**Computed densities of states near the Fermi level of some crystals that contain chromium**

Here we compare 6 crystals that contain chromium by their densities of states near the Fermi level. The values are not measured but calculated, with r2SCAN in Quantum ESPRESSO 7.5. All structures had first been relaxed with PBE, and the calculations were then done on them. The column for mean atomic mass is included for comparison. It is fixed by the formula rather than obtained from the calculations.

\begin{tabular}{lrrr}
\hline
crystal & structure & mean atomic mass (u) & DOS within 0.2 eV of the Fermi level (states/eV per atom) \\
\hline
CrRe2 & P-3m1 & 141.47 & 0.99 \\
NbCr2 & cubic Laves & 65.63 & 0.92 \\
CrFeCN & P3m1 & 33.46 & 0.80 \\
CrMoN2 & Pmm2 & 43.99 & 0.64 \\
TiCr4CN4 & P3m1 & 32.39 & 0.43 \\
CrH2 & fluorite & 18.00 & 0.26 \\
\hline
\end{tabular}

On the whole, the density of states near the Fermi level is higher where the mean atomic mass is higher, though the tendency is not without exceptions. The tendency has exceptions. One is CrMoN2, which has a higher mean atomic mass than CrFeCN (43.99 u against 33.46 u) but a density of states near the Fermi level of 0.64 states/eV per atom, lower than the 0.80 states/eV per atom of CrFeCN. No crystal in the table exceeds CrRe2 in density of states near the Fermi level, which reaches 0.99 states/eV per atom there, and none falls below CrH2, at 0.26 states/eV per atom.